**Formation energy and net spin moment per atom of crystals that contain tantalum**

The formation energy and net spin moment per atom of 10 crystals that contain tantalum were calculated with PBEsol, using VASP, and are collected in the table. The mean atomic mass requires no calculation, since it is fixed by the chemical formula.

```
crystal       structure  formation energy (eV/atom)  mean atomic mass (u)  net moment per atom (μB)
TaCrTe4            Cmmm                     -0.0761                 123.9                       0.5
Ta5Cr5N12          P321                     -0.9035                  60.6                       0.3
TaFe2B4            Immm                     -0.5727                  48.0                       0.3
Ta4Co7Ge6         Im-3m                     -0.3581                  92.5                       0.3
Ti4Ta2CrAlC4      P-6m2                     -0.6339                  56.7                       0.2
TaMnGe4            C2/m                     -0.1158                  87.7                       0.2
TaCoNiIr           Pmmm                     -0.4431                 122.7                       0.1
Ba3Ta2NiO9        P-3m1                     -2.8407                  65.1                       0.1
Ta3V2CrC6          C2/m                     -0.4554                  64.1                       0.1
HfTiTaCo9          P4mm                     -0.2695                  78.1                       0.1
```

The formation energy ranges from -2.8407 eV/atom for Ba3Ta2NiO9 to -0.0761 eV/atom for TaCrTe4. In most cases, the mean atomic mass is higher where the formation energy is higher. TaFe2B4 and Ba3Ta2NiO9 depart from this tendency. TaFe2B4 has the higher formation energy (-0.5727 eV/atom against -2.8407 eV/atom), yet its mean atomic mass (48.0 u) is lower than that of Ba3Ta2NiO9 (65.1 u).